# Calculated density of states near the Fermi level, mean nearest-neighbour distance, work function and surface energy of films with (100) faces

This section turns to 7 films with (100) faces, whose density of states near the Fermi level, mean nearest-neighbour distance, work function and surface energy were computed with r2SCAN as implemented in the unnamed plane-wave code and are listed in the table that follows.

| crystal | crystal structure | film | DOS within 0.2 eV of the Fermi level (states/eV per atom) | mean nearest-neighbour distance (Å) | work function (eV) | surface energy (J/m²) |
|---|---|---|---|---|---|---|
| BaAg2Ge2(100) | I4/mmm | 9.1 Å | 0.4 | 2.730 | 3.6 | 0.8 |
| ThSbTe(100) | P4/nmm | 10.9 Å | 0.4 | 3.186 | 4.1 | 0.8 |
| WMoSi4(100) | Cmmm | 6.7 Å | 0.6 | 2.538 | 4.2 | 2.4 |
| TiAl3(100) | I4/mmm | 3.9 Å | 0.8 | 2.687 | 4.3 | 1.9 |
| VAl3(100) | I4/mmm | 9.4 Å | 0.6 | 2.637 | 4.4 | 2.1 |
| Ti2NiIrGe2(100) | Pmn2_1 | 5.8 Å | 0.6 | 2.451 | 4.6 | 2.2 |
| PtSi(100) | Pnma | 11.2 Å | 0.2 | 2.386 | 5.0 | 1.6 |

- Within this set, PtSi(100) has the largest work function, at 5.0 eV, whereas BaAg2Ge2(100) has the smallest work function, at 3.6 eV.
- On the whole, crystals with a larger work function tend to have a smaller mean nearest-neighbour distance, although the tendency is not without exceptions.
- The comparison between ThSbTe(100) and BaAg2Ge2(100) does not fit this picture. The work function of ThSbTe(100) is 4.1 eV, larger than the 3.6 eV of BaAg2Ge2(100), but the mean nearest-neighbour distance of ThSbTe(100) is larger, at 3.186 Å compared with 2.730 Å.